## Crystals of three elements: elastic constant C11, Poisson's ratio and transverse speed of sound

For 10 crystals of three elements, the elastic constant C11, Poisson's ratio and transverse speed of sound were calculated with PET-MAD-S 1.6, using UPET. The results are gathered in the table below.

```
crystal,structure,C11 (GPa),Poisson's ratio,transverse speed of sound (km/s)
Sr2AuP,Heusler,110.66,0.250,2.11
ThNCl,P4/nmm,165.32,0.268,2.38
CdSiAs2,I-42d,98.73,0.274,2.60
Mg2AuN,R3m,178.42,0.281,2.46
ThRu3B2,P6/mmm,403.36,0.281,3.17
Ta3VC2,P3m1,415.08,0.287,2.97
BaSrSn6,Fm-3m,58.79,0.298,1.71
YIn5N6,P31m,202.79,0.336,2.72
ZrNF,half-Heusler,433.33,0.373,3.17
TaMoC2,R3m,295.43,0.416,2.07
```

Crystals with a higher elastic constant C11 tend to have a higher transverse speed of sound as well. An exception is TaMoC2. Its elastic constant C11 (295.43 GPa) is higher than that of CdSiAs2 (98.73 GPa), while its transverse speed of sound (2.07 km/s) is lower than that of CdSiAs2 (2.60 km/s). Among the crystals in the table, ZrNF has the highest elastic constant C11 (433.33 GPa), and BaSrSn6 has the lowest elastic constant C11 (58.79 GPa).